# Densities of states near the Fermi level of crystals of three elements

For 13 crystals of three elements, the table gives the densities of states near the Fermi level as calculated with OFR2 in VASP. Before these calculations, the structures had been relaxed with another method, r2SCAN. Only the formula is needed for the mean atomic mass, so it does not depend on the calculations.

| crystal | DOS within 0.2 eV of the Fermi level (states/eV per atom) | mean atomic mass (u) |
|---|---|---|
| Nb2Cr3Mo (R-3m) | 1.157 | 73.0 |
| NbIr2Mo5 (P-4m2) | 1.134 | 119.6 |
| Nb2Co3Mo (R-3m) | 1.129 | 76.4 |
| TaIr2Mo5 (P-4m2) | 1.091 | 130.6 |
| TiIr2Mo5 (P-4m2) | 1.000 | 114.0 |
| Mg2TaPt3 (P4/mmm) | 0.421 | 135.8 |
| Ta3NbC5 (Cm) | 0.377 | 77.3 |
| Ta3NbO5 (Cm) | 0.319 | 79.5 |
| In3SbTe2 (Immm) | 0.299 | 120.2 |
| Ta3NbN5 (Cm) | 0.184 | 78.4 |
| CoPdO2 (R-3m) | 0.146 | 49.3 |
| BaCd3O4 (Cmmm) | 0.133 | 67.3 |
| ScBiS2 (C2/c) | 0.128 | 79.5 |

Sorting by mean atomic mass does not bring the density of states near the Fermi level into any recognisable order for this set. Similar mean atomic mass does not mean similar density of states near the Fermi level. For Nb2Co3Mo and Ta3NbC5 the mean atomic mass is 76.4 u and 77.3 u, the density of states near the Fermi level 1.129 states/eV per atom and 0.377 states/eV per atom. Splitting the table, the 5 crystals that contain molybdenum give a mean density of states near the Fermi level of 1.102 states/eV per atom and the remaining ones 0.251 states/eV per atom. Looking at the density of states near the Fermi level column, the highest value belongs to Nb2Cr3Mo (1.157 states/eV per atom) and the lowest to ScBiS2 (0.128 states/eV per atom).